## Volumes per atom for crystals of space group P4/mmm

For 12 crystals of space group P4/mmm, the table gives the volumes per atom, as calculated with LDA in GPAW. The mean atomic mass follows directly from the formula and was not calculated.

| crystal | volume per atom (Å³) | mean atomic mass (u) |
|---|---|---|
| TiVPb2O6 | 11.4 | 60.92 |
| Al2NiPt | 12.8 | 76.93 |
| TiZn6W | 13.4 | 78.00 |
| VPd | 13.3 | 78.68 |
| HfSnPb2O6 | 13.3 | 80.76 |
| ZrZn6W | 14.2 | 83.42 |
| Ti2FeRe | 13.3 | 84.45 |
| HfZn6W | 14.1 | 94.33 |
| NiCu2Hg | 12.7 | 96.59 |
| ScAlIr2 | 14.4 | 114.09 |
| AgPb | 22.0 | 157.53 |
| Ta3Nb | 17.2 | 158.94 |

In most cases, the crystal with the larger volume per atom also has the higher mean atomic mass. This does not hold for TiZn6W and NiCu2Hg. The volume per atom of TiZn6W, 13.4 Å³, exceeds the 12.7 Å³ of NiCu2Hg, but the mean atomic mass of TiZn6W is lower: 78.00 u against 96.59 u. Of all entries, AgPb has the largest volume per atom and TiVPb2O6 the smallest: 22.0 Å³ and 11.4 Å³. In the series TiZn6W 13.4 Å³, ZrZn6W 14.2 Å³, HfZn6W 14.1 Å³, one element moves down its group, but the volume per atom neither rises nor falls throughout.